We take 12 films that contain oxygen and compare their ionisation energy, electron affinity and band gap, calculated with r2SCAN using VASP 6.6.1. Before these calculations, the structures had been relaxed with PBEsol.

| crystal | crystal structure | film | ionisation energy (eV) | electron affinity (eV) | band gap (eV) |
|---|---|---|---|---|---|
| Li9CuO5(311) | – | 14 Å, Cu at the surface | 3.373 | 1.15 | 2.223 |
| ZrTiO4(100) | Pmn2_1 | 3.9 Å | 7.920 | 3.19 | 4.726 |
| TaNbO5(010) | P2_1/m | 7.7 Å | 6.774 | 3.96 | 2.816 |
| SiO2(0001) | P3_221 | 7.3 Å | 8.847 | 4.63 | 4.217 |
| TiO2(010) | Pbca | 4.6 Å | 8.471 | 4.71 | 3.760 |
| ZnO(110) | rock salt | 9.1 Å | 5.262 | 4.80 | 0.461 |
| Hf2SO3(001) | – | 10 Å, S at the surface | 7.157 | 4.04 | 3.116 |
| LaYO3(010) | P2_1/m | 5.6 Å | 3.962 | 0.99 | 2.972 |
| TiGeO4(001) | P-42_1m | 11.8 Å | 6.170 | 4.11 | 2.060 |
| NbVO4(010) | Pmma | 3.9 Å | 4.484 | 4.33 | 0.157 |
| Li9AgO5(311) | – | 14 Å, Ag at the surface | 4.705 | 3.45 | 1.259 |
| Hf3SiO8(100) | Cmmm | 9.9 Å | 6.705 | 4.41 | 2.295 |

The band gap spans from NbVO4(010), at 0.157 eV, to ZrTiO4(100), at 4.726 eV. Sort by band gap and the ionisation energy mostly climbs along, though a few crystals step out of line. LaYO3(010) breaks this: its band gap is larger than that of TiGeO4(001), 2.972 eV against 2.060 eV, yet its ionisation energy is lower, 3.962 eV against 6.170 eV.